For 12 films with (001) faces, I calculated the density of states near the Fermi level and work function with optB88-vdW as implemented in CP2K. The results are collected in the following table. The structures used here are those obtained from an earlier relaxation with PBE.

```
crystal,crystal structure,film,DOS within 0.2 eV of the Fermi level (states/eV per atom),work function (eV)
CaSi(001),Cmcm,5.8 Å,1.1,3.75
Ti5Te4(001),I4/m,5.6 Å,1.0,4.07
Mo(001),bcc,15.8 Å,0.8,4.10
TiGe2(001),Fddd,11.0 Å,0.8,4.26
Ta2C(001),Fd-3m,4.4 Å,0.7,4.27
PtBiTe(001),P2_13,10.1 Å,0.4,4.32
ZrC(001),rock salt,14.1 Å,0.2,4.41
TiWO4(001),P2_1/c,7.5 Å,0.4,4.59
PdSi(001),P2_13,9.8 Å,0.4,4.75
Ge3S2O4(001),–,"9 Å, S at the surface",0.1,4.80
Ge3Se2O4(001),–,"9 Å, Se at the surface",0.4,5.13
NbPS(001),Immm,6.0 Å,0.5,5.32
```

- Of the crystals in the table, NbPS(001) has the largest work function (5.32 eV) and CaSi(001) the smallest (3.75 eV).
- Looking at the work functions and densities of states near the Fermi level together, a larger work function is mostly accompanied by a lower density of states near the Fermi level.
- The tendency does not hold for NbPS(001) and ZrC(001). The work function of NbPS(001) is larger (5.32 eV, against 4.41 eV for ZrC(001)). Its density of states near the Fermi level is higher (0.5 states/eV per atom, against 0.2 states/eV per atom).
- Of the crystals in the table, 3 contain oxygen. Their mean work function is 4.84 eV, while that of the others is 4.36 eV.